Calculated electron affinity and ionisation energy for sheets that contain hafnium

Using VASP 6.6.1 with r2SCAN+rVV10, we computed the electron affinity and ionisation energy of 8 sheets that contain hafnium. The table gives the values. The crystal structures had been relaxed with r2SCAN before these calculations.

```
crystal	electron affinity (eV)	ionisation energy (eV)
HfTe2	4.77	4.861
ZrHfTeSe2S	4.95	5.347
HfSe2	4.92	5.952
Hf2Se3S	4.96	6.096
HfSeS	5.01	6.147
HfSn2Se6	5.59	6.244
HfPt2SnS8	5.31	6.583
HfS2	5.05	6.737
```

The highest ionisation energy in the table was found for HfS2, at 6.737 eV. The lowest ionisation energy was that of HfTe2, at 4.861 eV. In most cases, the crystals with the higher ionisation energy also showed the larger electron affinity. Comparing HfS2 with HfSn2Se6 gave an exception. HfS2 had a higher ionisation energy, 6.737 eV against 6.244 eV, and still an electron affinity that was smaller, 5.05 eV against 5.59 eV.